**Calculated mean nearest-neighbour distance and surface energy of films with (010) faces**

The table below holds the mean nearest-neighbour distance and surface energy for 8 films with (010) faces. All values are computed with r2SCAN+D3(BJ)-ATM in the unnamed code.

```
crystal          crystal structure    film  mean nearest-neighbour distance (Å)  surface energy (J/m²)
ScIn2Cu3O6(010)               C2/m   9.8 Å                                 1.89                   1.20
NbGaO4(010)                   P2/c  11.1 Å                                 1.89                   1.37
La5As4P(010)                  Immm  12.2 Å                                 3.02                   0.76
TaNO(010)                   P2_1/c   7.6 Å                                 1.96                   3.61
Al2Cu(010)                    Cmcm  11.7 Å                                 2.62                   1.47
YScInN3(010)                  Imm2   7.1 Å                                 2.28                   1.27
Sc2TaNbO8(010)                Cmmm   3.5 Å                                 2.00                   1.18
RuPSe(010)                  P2_1/c  11.8 Å                                 2.33                   1.47
```

I could not find a clear link between the mean nearest-neighbour distance and the surface energy in these data.